For this exercise we take 13 crystals that contain indium and tabulate their effective hole mass and band gap, values that were calculated with PBE using FLEUR MaX-R8.1. Before these calculations, the structures were relaxed with PBEsol, a different method. The mean atomic mass in the table is not a result of the calculations but follows directly from the formula. Band gaps calculated with PBE are usually smaller than measured ones.

```
crystal     structure  hole mass (mₑ)  mean atomic mass (u)  band gap (eV)
Li2YInO4        I-4m2             0.9                  35.2           2.70
YAl2InO6          R32             0.8                  35.4           2.38
LiInO2       I4_1/amd             1.1                  38.4           2.01
Al2Ga3InN6       P31m             0.5                  38.5           2.14
YSc2InN4        I-4m2             0.4                  43.7           0.76
GaInO3       P6_3/mmc             1.6                  46.5           1.59
ScInN2         P4/nmm             0.5                  46.9           0.49
Y2ScInN4           Cm             0.6                  49.2           0.97
AlGaInP3         Imm2             0.2                  50.7           1.52
NbInC2         P6_3mc             0.7                  57.9           0.44
In3Br2Cl        P-6m2             0.2                  90.0           0.98
LiInTe2        I4/mcm             0.4                  94.2           0.40
In2CdTe4          I-4             0.2                 121.8           0.90
```

- Averaging the effective hole mass over the 4 crystals that contain oxygen gives 1.1 mₑ, compared with 0.4 mₑ for the rest.
- As a rule, though not without exceptions, a larger effective hole mass goes together with a lower mean atomic mass in this table.
- NbInC2 and YSc2InN4 go against this tendency. NbInC2 has the larger effective hole mass (0.7 mₑ against 0.4 mₑ), yet its mean atomic mass is higher: 57.9 u against 43.7 u.
- Likewise, GaInO3 has a larger effective hole mass than YAl2InO6 (1.6 mₑ versus 0.8 mₑ), but its mean atomic mass is higher, with 46.5 u for GaInO3 compared with 35.4 u for YAl2InO6.